What this table holds is the Fermi velocity, Drude plasma energy, formation energy and product of resistivity and mean free path of 11 crystals that contain aluminium. None of it is measured: every value comes from PBEsol calculations run in the unnamed code.

\begin{tabular}{lrrrrr}
\hline
crystal & structure & mean Fermi velocity (×10⁵ m/s) & Drude plasma energy (eV) & formation energy (eV/atom) & resistivity × mean free path (×10⁻¹⁶ Ω m²) \\
\hline
NbAlN2 & P3m1 & 3.115 & 3.215 & -0.954 & 16.6 \\
TiAlCuPt & F-43m & 2.636 & 1.916 & -0.722 & 31.7 \\
ZrAl & Cmcm & 3.933 & 4.283 & -0.473 & 13.1 \\
NbAlCN & P3m1 & 2.316 & 3.147 & -0.457 & 12.9 \\
TiAlCoCu & P4mm & 2.971 & 4.178 & -0.373 & 11.1 \\
NbAlC & R3m & 5.692 & 3.838 & -0.277 & 19.4 \\
Ta2AlRu & I4/mmm & 4.082 & 5.593 & -0.177 & 7.5 \\
AlRu3 & Immm & 3.244 & 5.177 & -0.120 & 7.6 \\
Al2CuAg & P4/mmm & 8.801 & 8.362 & -0.058 & 7.5 \\
TaAl2W & P4/mmm & 4.809 & 6.390 & -0.040 & 8.2 \\
AlWAsC & P3m1 & 6.567 & 6.606 & 0.350 & 8.3 \\
\hline
\end{tabular}

There is a tendency here: where the Drude plasma energy is higher, the formation energy is usually higher too. The tendency does not hold for every pair. ZrAl has the higher Drude plasma energy (4.283 eV against 3.838 eV for NbAlC), yet its formation energy of -0.473 eV/atom is lower than that of NbAlC, at -0.277 eV/atom. If you run down the column, AlWAsC has the highest formation energy at 0.350 eV/atom, and NbAlN2 has the lowest at -0.954 eV/atom. These calculations don't tell us whether all of these crystals can actually be made, and some of them exist only on paper.